Outward shift of the neighbours, gap between filled and empty levels, maximum shift of a host atom and defect formation energy of point defects in crystals that contain lead

Here we have 7 point defects in crystals that contain lead, and the table gives their outward shift of the neighbours, gap between filled and empty levels, maximum shift of a host atom and defect formation energy as we calculate them with PBEsol in Quantum ESPRESSO 7.5.

\begin{tabular}{lrrrrrr}
\hline
crystal & crystal structure & defect & mean outward shift of neighbours (Å) & gap between filled and empty levels (eV) & max. shift of a host atom (Å) & defect formation energy (eV) \\
\hline
PbGeO3 & cubic perovskite & Pb-on-Ge antisite, cell of 40 atoms & 0.1 & 0.256 & 0.275 & 3.37 \\
HgPbS2 & R3m & Hg-on-Pb antisite, cell of 28 atoms & 0.1 & 0.789 & 0.248 & 0.78 \\
BaZr2PbO6 & Pmm2 & O vacancy (2-fold site), cell of 29 atoms & 0.1 & 0.809 & 0.583 & 5.11 \\
SnPbSeS & Pmm2 & Pb-on-Sn antisite, cell of 32 atoms & 0.0 & 0.000 & 0.121 & -0.22 \\
SnPbO3 & cubic perovskite & Sn vacancy, cell of 39 atoms & 0.0 & 0.000 & 0.442 & 9.83 \\
Pb4Te2SeS & Pmm2 & S-on-Se antisite, cell of 32 atoms & -0.1 & 0.215 & 0.068 & 0.03 \\
Pb6Te2Se3S & Pm & Se-on-Pb antisite (site 6 of 6), cell of 24 atoms & -0.1 & 0.000 & 0.413 & 2.19 \\
\hline
\end{tabular}

When the outward shift of the neighbours goes up, the gap between filled and empty levels mostly goes up with it. Compare the Pb-on-Sn antisite in SnPbSeS with the S-on-Se antisite in Pb4Te2SeS. With 0.0 Å against -0.1 Å, the Pb-on-Sn antisite in SnPbSeS has the larger outward shift of the neighbours, yet its gap between filled and empty levels of 0.000 eV comes out smaller than the 0.215 eV we find for the S-on-Se antisite in Pb4Te2SeS. Averaging the gap between filled and empty levels over the 3 crystals that contain selenium gives 0.072 eV. Over the remaining crystals it gives 0.464 eV. We treat all defects as neutral, and we take their energies for atoms exchanged with the pure elements.